Below are effective electron mass, effective hole mass and minimum direct gap for 7 crystals that contain sulfur. The values come from PBE+D2 calculations run in Quantum ESPRESSO. Before these calculations, all structures had been relaxed with PBE+D3(BJ). The formula alone gives the mean atomic mass. It is not an output of the calculations.

| crystal | electron mass (mₑ) | hole mass (mₑ) | mean atomic mass (u) | minimum direct gap (eV) |
|---|---|---|---|---|
| Al4Se3S (P3m1) | 0.8 | 0.46 | 47.1 | 2.2 |
| GaIn3Se3S (P3m1) | 0.1 | 0.16 | 85.4 | 0.5 |
| MoS2 (R3m) | 0.6 | 0.68 | 53.4 | 1.8 |
| In4Se3S (P3m1) | 0.1 | 0.14 | 91.0 | 0.4 |
| In2SeS (P-3m1) | 0.1 | 0.18 | 85.2 | 0.6 |
| SiS2 (Ibam) | 0.9 | 1.53 | 30.7 | 3.0 |
| Ga4Se3S (P3m1) | 0.1 | 0.26 | 68.5 | 0.9 |

Minimum direct gap and mean atomic mass put the crystals in exactly opposite orders. Down the group the minimum direct gap drops without a break: Al4Se3S 2.2 eV, Ga4Se3S 0.9 eV, In4Se3S 0.4 eV.